**Computed transverse speed of sound and elastic constant C44 of crystals that contain hafnium**

The table lists the transverse speed of sound and elastic constant C44 of 14 crystals that contain hafnium. All values were calculated with MACE-MPA-0 in MACE.

| crystal | transverse speed of sound (km/s) | C44 (GPa) |
|---|---|---|
| HfZnCu2Se4 (I-42m) | 1.565 | 16.2 |
| Hf12CoAgBi4 (P-62m) | 1.872 | 67.6 |
| HfCu (CsCl type) | 1.965 | 69.3 |
| ZrHfTiGeO8 (I-4) | 2.175 | 38.1 |
| Ba3HfSnO7 (I4mm) | 3.010 | 53.2 |
| Hf2MoN3 (I4/mmm) | 3.023 | 72.0 |
| Sr2HfFeO6 (Fm-3m) | 3.060 | 73.0 |
| ZrHf4N5 (R-3m) | 3.226 | 147.8 |
| HfNbO4 (P4/mmm) | 3.283 | 48.7 |
| Hf5CN4 (I4/m) | 3.468 | 147.9 |
| Hf3CN2 (I4/mmm) | 3.579 | 161.0 |
| Ba3Zr2HfO9 (P-3m1) | 3.656 | 95.9 |
| HfSi2SnO8 (I-4m2) | 3.873 | 85.3 |
| Hf4VC5 (I4/mmm) | 3.994 | 154.8 |

At the two ends of the range of elastic constant C44 stood Hf3CN2 with 161.0 GPa and HfZnCu2Se4 with 16.2 GPa. In most pairs of crystals, the one with the higher elastic constant C44 also had the higher transverse speed of sound. An example that did not follow was HfCu against HfNbO4. The elastic constant C44 was 69.3 GPa for HfCu and 48.7 GPa for HfNbO4, yet the transverse speed of sound of HfCu (1.965 km/s) was lower than that of HfNbO4 (3.283 km/s).